Elastic constant C11 and Debye temperature of crystals that contain indium

The table gives calculated values for 9 crystals that contain indium. It shows the elastic constant C11 and Debye temperature. We used PBE in CP2K 2026.2 for all of them.

<table>
<tr><th>crystal</th><th>structure</th><th>C11 (GPa)</th><th>elastic Debye temperature (K)</th></tr>
<tr><td>SrLi3InTe4</td><td>P-43m</td><td>43</td><td>145.17</td></tr>
<tr><td>InAlSb2</td><td>R3m</td><td>77</td><td>229.61</td></tr>
<tr><td>InAs</td><td>wurtzite</td><td>83</td><td>227.34</td></tr>
<tr><td>InP</td><td>zinc blende</td><td>87</td><td>290.51</td></tr>
<tr><td>In2AsP</td><td>P3m1</td><td>92</td><td>254.46</td></tr>
<tr><td>Sc3InN</td><td>Pm-3m</td><td>206</td><td>507.92</td></tr>
<tr><td>GaInN2</td><td>P3m1</td><td>229</td><td>454.36</td></tr>
<tr><td>GaInN2</td><td>P-4m2</td><td>253</td><td>458.53</td></tr>
<tr><td>Al2GaInN4</td><td>P-4m2</td><td>318</td><td>613.90</td></tr>
</table>

In the table, the elastic constant C11 ranges from 43 GPa for SrLi3InTe4 to 318 GPa for Al2GaInN4. So Al2GaInN4 has the highest elastic constant C11 and SrLi3InTe4 the lowest elastic constant C11. Crystals with a higher Debye temperature mostly have a higher elastic constant C11 as well. This is a trend, not a strict rule. Compare InAlSb2 with InAs. The Debye temperature is higher for InAlSb2 (229.61 K) than for InAs (227.34 K). But the elastic constant C11 of InAlSb2 (77 GPa) is lower than that of InAs (83 GPa).